A table of band gap and density for crystals of space group Pc that contain oxygen

Consider the 12 crystals of space group Pc that contain oxygen in the table below, whose band gap and density have been obtained from PBEsol calculations run in VASP. It is usual for band gaps calculated with PBEsol to fall below the measured values. We should add that calculations like these do not establish that all of the crystals can be made. Some of them exist only on paper.

```
crystal,band gap (eV),density (g/cm³)
HfWO4,0.0,10.94
HfMoO4,0.0,8.71
AlGaCu2O4,0.3,5.29
ZnAg2SiO4,0.6,6.06
ZrWN2O2,0.8,8.52
MgZnO2,1.9,4.26
Nb2AsPO8,2.3,4.48
KH2Br2ClO,2.3,2.71
KH2BrCl2O,2.5,1.99
ZrTiO4,2.8,5.17
ZrGeO4,3.5,5.98
NaLiB2O4,4.8,2.31
```

Broadly speaking, the crystals with a higher density are those with a smaller band gap, though the link is a tendency rather than a rule. One exception is ZrGeO4 compared with MgZnO2. Its density of 5.98 g/cm³ exceeds the 4.26 g/cm³ of MgZnO2, while its band gap of 3.5 eV is larger than the 1.9 eV of MgZnO2. Of all the crystals in the table, HfWO4 has the highest density, 10.94 g/cm³, and KH2BrCl2O the lowest, 1.99 g/cm³.